Point defects in crystals that contain silver: change in volume per atom and distance to the site's neighbours

Listed here are 14 point defects in crystals that contain silver together with their change in volume per atom and distance to the site's neighbours, each calculated with PBEsol in VASP 6.6.1.

```
crystal   crystal structure                      defect  change in volume (%)  mean distance to neighbours (Å)
Cu2AgSn                Pmm2                      25% Zn                −3.468                             2.71
SrAg2                  Imma  Hf-doped, cell of 24 atoms                −3.375                             3.40
Ag2PdO2                Immm                       25% N                −1.669                             2.07
AgPTeS                   Cc                    12.5% As                −1.638                             2.36
AgPt                   R-3m                    12.5% Li                −1.469                             2.78
AlAg                   P3m1                    6.25% Zn                −0.199                             2.86
Ag3Sn                  Pmmn                    4.17% Zn                −0.113                             2.94
NbAg3Se4              P-43m  Sb-doped, cell of 32 atoms                 0.377                             2.70
AgI                wurtzite                    5.56% Zn                 0.505                             2.83
Ag3O4                P2_1/c                    8.33% Au                 0.528                             2.00
Zn8Ag5                I-43m  Mg-doped, cell of 26 atoms                 1.077                             2.85
Al3Ag                  C2/m  In-doped, cell of 36 atoms                 1.425                             2.91
LiAg3I4               P-43m  Cd-doped, cell of 32 atoms                 2.049                             3.01
Cu5Ag3O4                 Cm                      20% Pb                 7.309                             2.44
```

Hf-doped SrAg2 shows the largest distance to the site's neighbours, 3.40 Å, whereas Ag3O4 with 8.33% Au shows the smallest, 2.00 Å. The table does not suggest any clear connection between the distance to the site's neighbours and the change in volume per atom. Taking the 3 crystals that contain oxygen as a group gives a mean distance to the site's neighbours of 2.17 Å, compared with 2.85 Å for the rest of the table.